Results: degree of spin polarisation near the Fermi level and density of states near the Fermi level of crystals of three elements

This section reports the degree of spin polarisation near the Fermi level and density of states near the Fermi level of 8 crystals of three elements. The values were calculated with CP2K, using LDA. The mean atomic mass listed for each crystal is fixed by its formula rather than computed.

| crystal | mean atomic mass (u) | degree of spin polarisation (%) | DOS within 0.2 eV of the Fermi level (states/eV per atom) |
|---|---|---|---|
| ZrCrN2 (P4/mmm) | 43 | 17.9 | 0.342 |
| MnHSe2 (Cmcm) | 53 | 6.8 | 0.501 |
| MnMoO4 (Cmmm) | 36 | 34.7 | 0.501 |
| MnCoSe (half-Heusler) | 64 | 99.1 | 0.548 |
| Mn2SeS (P4mm) | 55 | 4.0 | 0.571 |
| MnCoS (half-Heusler) | 49 | 99.9 | 0.613 |
| Fe3CoB2 (Fmm2) | 41 | 6.7 | 0.687 |
| MgCo3C (Pm-3m) | 43 | 49.2 | 0.761 |

No clear relation between degree of spin polarisation near the Fermi level and density of states near the Fermi level is apparent in this table. The degree of spin polarisation near the Fermi level hardly distinguishes MnHSe2 from Fe3CoB2, at 6.8 % and 6.7 %, whereas their densities of states near the Fermi level differ markedly, 0.501 states/eV per atom against 0.687 states/eV per atom.